The table below lists 14 crystals with the fcc structure with their Fermi velocity and density of states near the Fermi level, all calculated with r2SCAN in GPAW. We took structures that had already been relaxed with PBEsol.

```
crystal  mean Fermi velocity (×10⁵ m/s)  DOS within 0.2 eV of the Fermi level (states/eV per atom)
Pd                                  3.0                                                      1.994
Ni                                  3.6                                                      1.209
Ca                                  4.3                                                      1.172
Pt                                  4.5                                                      1.700
Co                                  5.2                                                      0.701
Nb                                  5.4                                                      1.350
Cs                                  5.8                                                      1.179
Rh                                  6.5                                                      1.212
Ru                                  7.2                                                      1.018
Ir                                  8.3                                                      0.863
Li                                  8.8                                                      0.452
Cu                                 11.5                                                      0.282
Au                                 14.5                                                      0.263
Ag                                 14.9                                                      0.251
```

Crystals with a higher Fermi velocity tend to have a lower density of states near the Fermi level, though not in every case. One exception is Nb compared with Ca: Nb has the higher Fermi velocity of the two (5.4 ×10⁵ m/s against 4.3 ×10⁵ m/s), yet its density of states near the Fermi level is higher (1.350 states/eV per atom against 1.172 states/eV per atom). Likewise, Rh has a higher Fermi velocity than Co (6.5 ×10⁵ m/s vs. 5.2 ×10⁵ m/s) but a density of states near the Fermi level that is higher (1.212 states/eV per atom vs. 0.701 states/eV per atom). The highest density of states near the Fermi level in the table belongs to Pd (1.994 states/eV per atom), and the lowest to Ag (0.251 states/eV per atom).